## Computed formation energy, Debye temperature and birefringence for crystals of four elements

Below are 9 crystals of four elements. The columns give their formation energy, Debye temperature and birefringence. These values come from PBEsol calculations in the unnamed code.

<table>
<tr><th>crystal</th><th>structure</th><th>formation energy (eV/atom)</th><th>elastic Debye temperature (K)</th><th>birefringence, extraordinary less ordinary index</th></tr>
<tr><td>Ba3Zr2HfO9</td><td>P-3m1</td><td>-3.3967</td><td>513.72</td><td>0.0000</td></tr>
<tr><td>BaSrPbF6</td><td>P3m1</td><td>-3.3941</td><td>276.91</td><td>-0.0183</td></tr>
<tr><td>HfTiZn2O6</td><td>R3</td><td>-2.5307</td><td>503.85</td><td>-0.0596</td></tr>
<tr><td>ScGaIn2O6</td><td>P-6m2</td><td>-2.1725</td><td>485.44</td><td>-0.0088</td></tr>
<tr><td>CsK3I2Cl2</td><td>I4/mmm</td><td>-1.7752</td><td>144.86</td><td>-0.0031</td></tr>
<tr><td>Hf4PdPt3Ge4</td><td>P-43m</td><td>-0.9266</td><td>283.68</td><td>0.0000</td></tr>
<tr><td>Na2GaInS4</td><td>I-4</td><td>-0.9218</td><td>214.23</td><td>0.0145</td></tr>
<tr><td>LiGaSnS4</td><td>I-4</td><td>-0.7426</td><td>250.35</td><td>0.1054</td></tr>
<tr><td>HfZnGa2N4</td><td>I-42m</td><td>-0.7239</td><td>435.34</td><td>0.0581</td></tr>
</table>

Of all crystals here, LiGaSnS4 has the highest birefringence. Its value is 0.1054. The lowest birefringence is that of HfTiZn2O6, at -0.0596. The birefringence mostly grows with the formation energy. A few crystals may break this pattern.

ScGaIn2O6 and Ba3Zr2HfO9 go against this tendency. ScGaIn2O6 has the higher formation energy, -2.1725 eV/atom against -3.3967 eV/atom. Yet its birefringence is lower, -0.0088 against 0.0000. Split the table by whether the crystals contain gallium. The 4 that do have a mean birefringence of 0.0423. The rest have -0.0162.